The table lists volume per atom, band gap, maximum zone-centre phonon frequency without LO shift and minimum optical phonon frequency for 7 crystals of space group P-3m1 that contain oxygen. All values were calculated with r2SCAN in the unnamed plane-wave code.

| crystal | volume per atom (Å³) | band gap (eV) | max. phonon at Γ, no LO shift (cm⁻¹) | min. optical phonon at Γ (cm⁻¹) |
|---|---|---|---|---|
| BaSr2MgSi2O8 | 13.11 | 5.76 | 1013 | 72 |
| ScInW2O8 | 17.99 | 3.57 | 1013 | 25 |
| MgNb2Pb3O9 | 13.10 | 3.11 | 827 | -105 |
| BaSr2Ti3O9 | 12.20 | 2.22 | 801 | -139 |
| Ba3MgNb2O9 | 13.72 | 3.30 | 786 | 99 |
| Ba3HfSn2O9 | 14.25 | 3.37 | 783 | 99 |
| Ta2NbO6 | 10.19 | 0.00 | 623 | -278 |

Crystals with a larger volume per atom tend to have a larger band gap. Exceptions exist. Take Ba3HfSn2O9: its volume per atom, 14.25 Å³, is larger than that of BaSr2MgSi2O8, 13.11 Å³. Yet its band gap, 3.37 eV, is smaller than that of BaSr2MgSi2O8, 5.76 eV. Where the table gives a negative frequency, that mode is imaginary. So the structure is not stable in the form shown.